This table holds Young's modulus, bulk modulus and maximum zone-centre phonon frequency without LO shift for 12 crystals of space group C222, each obtained from SevenNet-0 calculations run in SevenNet.

| crystal | Young's modulus (GPa) | bulk modulus (GPa) | max. phonon at Γ, no LO shift (cm⁻¹) |
|---|---|---|---|
| Ta2WSi6 | 174 | 194.44 | 375.6 |
| In6P5N | 61 | 57.94 | 374.2 |
| MgZn3Cd2O6 | 87 | 114.56 | 508.9 |
| AuPtSn8 | 25 | 53.66 | 133.7 |
| Ti3NbO8 | 103 | 157.49 | 664.1 |
| Al6P5N | 96 | 99.56 | 440.4 |
| CuAuSn8 | 21 | 48.02 | 130.6 |
| NiAuSn8 | 27 | 52.30 | 148.8 |
| ZrTi2MoSi8 | 141 | 148.17 | 343.8 |
| Hf2CoNi3Si4 | 116 | 173.33 | 504.3 |
| Ta2NbSi6 | 170 | 168.99 | 366.3 |
| Ga6P5N | 79 | 71.61 | 341.0 |

Where the bulk modulus is higher, the maximum zone-centre phonon frequency without LO shift is usually higher too. Ta2WSi6 and MgZn3Cd2O6 go against this: Ta2WSi6 has the higher bulk modulus (194.44 GPa against 114.56 GPa), yet its maximum zone-centre phonon frequency without LO shift is lower, 375.6 cm⁻¹ against 508.9 cm⁻¹. Maximum zone-centre phonon frequency without LO shift down the group, one element varied: Al6P5N 440.4 cm⁻¹, Ga6P5N 341.0 cm⁻¹, In6P5N 374.2 cm⁻¹. The steps differ in sign.